Here are 9 point defects in crystals that contain selenium with their maximum gap near the Fermi level and maximum atomic spin moment. These values come from r2SCAN calculations run in the unnamed code. Before these calculations, the structures had been relaxed with a different method, PBEsol.

| crystal | crystal structure | defect | max. gap near the Fermi level (eV) | max. spin moment of an atom (μB) |
|---|---|---|---|---|
| Ga2CdSe4 | I-4 | Cd vacancy, +3% biaxial strain in the (001) plane, cell of 34 atoms | 1.6 | 0.205 |
| Cs2NbCuSe4 | Fddd | 25% Zn | 1.5 | 0.311 |
| In2SeS | – | Sb-doped, sheet, cell of 32 atoms | 1.4 | 0.201 |
| In2SeS2 | Cc | 25% Cl | 1.4 | 0.205 |
| ZnCdSeS | Pmm2 | Mn-doped, +0.75% biaxial strain in the (100) plane, cell of 32 atoms | 1.3 | 4.162 |
| Al2SeS | – | Bi-doped, sheet, cell of 32 atoms | 1.1 | 0.218 |
| MnBi2Se4 | C2/m | Mn-on-Bi antisite (6-fold site), cell of 28 atoms | 0.8 | 4.286 |
| Gd4TiSe4O4 | C2/m | 25% Cl | 0.8 | 6.855 |
| InCuSe2 | I-42d | Ti-doped, cell of 32 atoms | 0.2 | 0.753 |

Looking down the columns, crystals with a larger maximum gap near the Fermi level usually show a smaller maximum atomic spin moment. For the Cd vacancy in Ga2CdSe4 and Sb-doped In2SeS, the maximum gap near the Fermi level is 1.6 eV and 1.4 eV, and the maximum atomic spin moment is 0.205 μB and 0.201 μB. Here the crystal with the larger maximum gap near the Fermi level has the larger maximum atomic spin moment, against the tendency. In this set, the Cd vacancy in Ga2CdSe4 has the largest maximum gap near the Fermi level, 1.6 eV, and Ti-doped InCuSe2 the smallest, 0.2 eV.